For 14 films that contain aluminium, the ionisation energy, electron affinity and band gap given here were computed at the PBEsol+D3(BJ) level using GPAW 26.7.0. The crystal structures used here had previously been relaxed with PBE.

```
crystal	crystal structure	film	ionisation energy (eV)	electron affinity (eV)	band gap (eV)
AlN(10-10)	wurtzite	8.1 Å	5.676	3.1	2.534
AlH3(11-20)	R-3c	4.5 Å	6.285	3.4	2.844
CaAl2Ge2(11-20)	P-3m1	8.4 Å	3.885	3.5	0.360
GaAlN2(11-20)	P3m1	9.5 Å	5.886	3.6	2.255
Al2Ga3As3P2(100)	Imm2	4.0 Å	5.587	3.7	1.861
Al2CO(010)	Ima2	7.8 Å	4.219	3.7	0.482
AlP(11-20)	wurtzite	15.5 Å	5.702	3.9	1.813
AlInAs2(11-20)	R3m	8.4 Å	5.211	4.0	1.203
AlGa2As3(010)	Imm2	12.2 Å	5.127	4.2	0.914
Al2SbAs(11-20)	R3m	8.5 Å	5.105	4.2	0.885
Al2InAs3(010)	Imm2	18.7 Å	5.131	4.3	0.784
AlBAs2(11-20)	R3m	13.0 Å	4.671	4.5	0.210
AlIn2As2P(010)	Cm	6.3 Å	5.168	4.6	0.590
Al4GaP5(100)	I-4	13.1 Å	5.585	4.7	0.837
```

In general, the band gap rises with the ionisation energy, though not in every case. AlIn2As2P(010) and Al2SbAs(11-20) run counter to this tendency. AlIn2As2P(010) has the higher ionisation energy of the two, 5.168 eV against 5.105 eV, but a smaller band gap, 0.590 eV against 0.885 eV. A further exception is Al4GaP5(100) compared with AlGa2As3(010): the ionisation energy of Al4GaP5(100) is higher (5.585 eV against 5.127 eV), yet its band gap is smaller (0.837 eV against 0.914 eV). For AlN(10-10) the ionisation energy is 5.676 eV and the band gap 2.534 eV. For Al4GaP5(100) the values are 5.585 eV and 0.837 eV, so only the band gap differs appreciably. Of all entries, AlH3(11-20) shows the highest ionisation energy (6.285 eV). At the other end stands CaAl2Ge2(11-20), with 3.885 eV.